For each of 14 point defects in crystals that contain fluorine, the file records the maximum atomic spin moment and gap between filled and empty levels as calculated with HSE06 using VASP. Geometry relaxation was done separately with PBEsol, and the resulting structures were used as they stood.

| crystal | crystal structure | defect | max. spin moment of an atom (μB) | gap between filled and empty levels (eV) |
|---|---|---|---|---|
| NaHF2 | R-3m | Pt-doped, cell of 32 atoms | 0.87 | 3.442 |
| Cs2LiGaH4F2 | C2/m | Ti-doped, cell of 40 atoms | 0.83 | 3.627 |
| ZnF2 | P4_2/mnm | F interstitial, cell of 25 atoms | 0.46 | 2.889 |
| Li4NF | I4_1/a | F interstitial, cell of 25 atoms | 0.26 | 0.000 |
| AlTlF4 | P4/mmm | 12.5% O | 0.66 | 0.000 |
| TlAgGeF6 | F-43m | V-doped, cell of 36 atoms | 0.96 | 3.105 |
| Mg3CdF8 | Cmcm | Na-doped, cell of 24 atoms | 0.18 | 0.119 |
| Cs2TiF6 | P-3m1 | 8.33% O | 0.76 | 3.421 |
| CsAs4F13 | I-4 | O-doped, cell of 36 atoms | 0.28 | 2.402 |
| NaCoF4 | Cmmm | 25% O | 2.04 | 2.934 |
| CaF2 | I4/mmm | 25% O, −2% biaxial strain in the (001) plane | 0.76 | 0.000 |
| SnPbF4 | C222_1 | Al-doped, cell of 24 atoms | 0.16 | 0.607 |
| LiNbF6 | R-3 | Li vacancy, cell of 31 atoms | 0.10 | 0.000 |
| MgF2 | Pa-3 | 25% Cu | 0.84 | 4.809 |

On the whole, gap between filled and empty levels and maximum atomic spin moment rise together: where the gap between filled and empty levels is larger, the maximum atomic spin moment tends to be larger as well. One counter-example is Ti-doped Cs2LiGaH4F2, whose gap between filled and empty levels of 3.627 eV is larger than the 2.934 eV of NaCoF4 with 25% O. Even so, its maximum atomic spin moment is smaller, at 0.83 μB compared with 2.04 μB. Averaged over the 3 entries that contain caesium, the gap between filled and empty levels is 3.150 eV, compared with 1.628 eV for the rest. The F interstitial in ZnF2 and NaCoF4 with 25% O have nearly the same gap between filled and empty levels (2.889 eV and 2.934 eV) but clearly different values of maximum atomic spin moment (0.46 μB and 2.04 μB).